Crystals of three elements: basal-plane Drude plasma energy and mean nearest-neighbour distance

The basal-plane Drude plasma energy and mean nearest-neighbour distance tabulated here were calculated for 10 crystals of three elements. The calculations used r2SCAN and were run in the unnamed code.

| crystal | basal-plane Drude plasma energy (eV) | mean nearest-neighbour distance (Å) |
|---|---|---|
| Ti3Al2Mo (P-3m1) | 1.59 | 2.690 |
| AlCuPt2 (I4/mmm) | 6.00 | 2.638 |
| TiAl4Cu (I4/mmm) | 4.00 | 2.634 |
| Al4CuW (I4/mmm) | 4.30 | 2.586 |
| Al3Cu2Rh (P4/mmm) | 5.99 | 2.564 |
| TiVAs (P4/nmm) | 3.35 | 2.525 |
| TiVC (P4/nmm) | 4.45 | 2.017 |
| TiVN (P4/nmm) | 5.23 | 1.986 |
| NbSiC2 (R3m) | 3.79 | 1.960 |
| VSiC2 (R3m) | 3.17 | 1.905 |

No clear relationship between the basal-plane Drude plasma energy and the mean nearest-neighbour distance emerges from this table. A mean basal-plane Drude plasma energy of 5.07 eV is found for the 4 crystals that contain copper, and one of 3.60 eV for those that do not.